Computed maximum shift of a host atom and defect formation energy for point defects in crystals that contain tin

The table collects the calculated maximum shift of a host atom and defect formation energy of 14 point defects in crystals that contain tin, obtained with SevenNet-0+D3(BJ) as implemented in SevenNet 0.13.0.

```
crystal     crystal structure                                                    defect  max. shift of a host atom (Å)  defect formation energy (eV)
SiSn7                   P-43m                       Sn-on-Si antisite, cell of 32 atoms                           0.21                          0.04
MgSn3O4                P2_1/m                 O vacancy (site 1 of 4), cell of 31 atoms                           0.25                          3.63
Ca3SnSe4                 Pmmm         Sn-on-Se antisite (site 3 of 3), cell of 32 atoms                           0.10                          2.97
Si2GeSn3N8                 C2         Si-on-Sn antisite (site 2 of 2), cell of 28 atoms                           0.37                         -3.12
SnSe2               CdI2 type                         Se interstitial, cell of 28 atoms                           0.67                          1.68
SnS2                CdI2 type                              Sn vacancy, cell of 26 atoms                           0.77                          4.08
HfGe2SnO8                Cmm2                          H interstitial, cell of 25 atoms                           0.29                          0.45
SiGeSn2O8                Cmm2                          O interstitial, cell of 25 atoms                           0.52                          2.25
GeSn3O8                  Pmmm                          H interstitial, cell of 25 atoms                           0.32                          0.09
Cd2SnO4                  Pbam                 O vacancy (1-fold site), cell of 27 atoms                           0.05                          3.69
Si2GeSnO8                Cmmm  O vacancy (next to 1 O, 2 Si and 1 Sn), cell of 23 atoms                           0.85                          3.87
Hf3SnO8                 P-43m                         Cu interstitial, cell of 25 atoms                           0.43                          5.60
TiSnS4                  P-3m1                S vacancy (next to 3 Ti), cell of 23 atoms                           0.26                          2.06
GeSn3Se4S4              P-3m1                         Ge interstitial, cell of 37 atoms                           0.38                          0.11
```

The defect formation energy and the maximum shift of a host atom do not appear to be related in any systematic way here. Values of the maximum shift of a host atom range from 0.05 Å for the O vacancy in Cd2SnO4 to 0.85 Å for the O vacancy in Si2GeSnO8.

Neutral defects are assumed throughout, and atoms added or removed are taken from or given to the pure elements.